**Crystals of space group Pm that contain sulfur and their calculated effective hole mass, lattice parameter b and volume per atom**

For 12 crystals of space group Pm that contain sulfur, I calculated the effective hole mass, lattice parameter b and volume per atom with PBE+D3(BJ), using GPAW 26.7.0. The values are collected below.

```json
[
  {"crystal": "Sb4SeS3I4", "hole mass (mₑ)": 1.07, "b (Å)": 4.0699, "volume per atom (Å³)": 29.29},
  {"crystal": "Sb4Se3SI4", "hole mass (mₑ)": 1.02, "b (Å)": 4.0946, "volume per atom (Å³)": 30.23},
  {"crystal": "W3MoTe2Se4S2", "hole mass (mₑ)": 0.92, "b (Å)": 3.2976, "volume per atom (Å³)": 20.23},
  {"crystal": "Sn4Se3S5", "hole mass (mₑ)": 0.80, "b (Å)": 3.7293, "volume per atom (Å³)": 23.70},
  {"crystal": "BiSb3S4Br4", "hole mass (mₑ)": 0.78, "b (Å)": 3.9564, "volume per atom (Å³)": 26.22},
  {"crystal": "W2Mo2SeS7", "hole mass (mₑ)": 0.72, "b (Å)": 3.1698, "volume per atom (Å³)": 17.59},
  {"crystal": "W4SeS7", "hole mass (mₑ)": 0.66, "b (Å)": 3.1681, "volume per atom (Å³)": 17.71},
  {"crystal": "ZrHfSeS5", "hole mass (mₑ)": 0.62, "b (Å)": 3.6156, "volume per atom (Å³)": 20.59},
  {"crystal": "Al4Te2SeS", "hole mass (mₑ)": 0.54, "b (Å)": 3.8669, "volume per atom (Å³)": 26.72},
  {"crystal": "AlInSeS", "hole mass (mₑ)": 0.36, "b (Å)": 3.7945, "volume per atom (Å³)": 25.22},
  {"crystal": "AlGa3In4Se4S4", "hole mass (mₑ)": 0.27, "b (Å)": 3.8170, "volume per atom (Å³)": 25.28},
  {"crystal": "In8Te2Se3S3", "hole mass (mₑ)": 0.17, "b (Å)": 4.0410, "volume per atom (Å³)": 29.53}
]
```

At the upper end of the effective hole mass values is Sb4SeS3I4 with 1.07 mₑ. At the lower end is In8Te2Se3S3 with 0.17 mₑ. The lattice parameter b does not follow the effective hole mass in any recognisable pattern here. Of the crystals listed, 3 contain indium. Their mean effective hole mass is 0.27 mₑ, while the others have a mean of 0.79 mₑ.